### Formation energy, volume per atom and density: values for crystals of space group R3 that contain silicon

The table below gives the formation energy, volume per atom and density of 8 crystals of space group R3 that contain silicon, all calculated with PBE in GPAW.

| crystal | formation energy (eV/atom) | volume per atom (Å³) | density (g/cm³) |
|---|---|---|---|
| Si4GeSn3 | 0.28 | 23.48 | 4.8 |
| Si3Ge | 0.03 | 21.25 | 3.1 |
| Ni4Si3Ge | -0.32 | 12.00 | 6.8 |
| Ni3PtSi4 | -0.35 | 12.47 | 8.0 |
| Ca3SiGe5 | -0.44 | 23.41 | 4.0 |
| Co3RhSi4 | -0.60 | 11.60 | 7.0 |
| Zr3Si3N8 | -1.05 | 12.01 | 4.6 |
| Mg2SiSnO6 | -2.33 | 10.32 | 4.7 |

No crystal in the table exceeds the volume per atom of Si4GeSn3, which is 23.48 Å³, and none falls below that of Mg2SiSnO6, which is 10.32 Å³. There is a general tendency for the formation energy to be higher in crystals with a larger volume per atom. The tendency does not hold for Ca3SiGe5 and Ni4Si3Ge. With a volume per atom of 23.41 Å³, Ca3SiGe5 exceeds Ni4Si3Ge (12.00 Å³), while its formation energy of -0.44 eV/atom is lower than the -0.32 eV/atom of Ni4Si3Ge. The 4 crystals that contain germanium have a mean volume per atom of 20.04 Å³, against 11.60 Å³ for the others.